### Computed band gaps of crystals that contain sulfur

For 8 crystals that contain sulfur, we calculated band gaps with TPSS as implemented in VASP 6.6.1, and the results are collected below. For the structures, we relied on a prior relaxation with PBEsol. The mean atomic mass column is not a result of the calculations but follows from the formula.

```
crystal      structure  band gap (eV)  mean atomic mass (u)
CrCuS2            R-3m          0.819                    45
Cu8SeSO2         F-43m          1.270                    54
KCdCuS2          I-4m2          1.060                    56
Ag5PS4Cl2         Amm2          1.601                    64
Ba3V4Pb3S16       C2/m          1.021                    67
Ga2TeS            Ima2          0.000                    75
Sn2PbSe2S        P-3m1          0.000                   106
CdHgTeS            R3m          0.000                   118
```

As a rule, crystals with a larger band gap here have a lower mean atomic mass, though not every pair follows it. The tendency does not hold for Ag5PS4Cl2 and CrCuS2. The band gap is 1.601 eV for Ag5PS4Cl2 and 0.819 eV for CrCuS2, while the mean atomic mass is 64 u and 45 u respectively, so the mean atomic mass of Ag5PS4Cl2 is higher.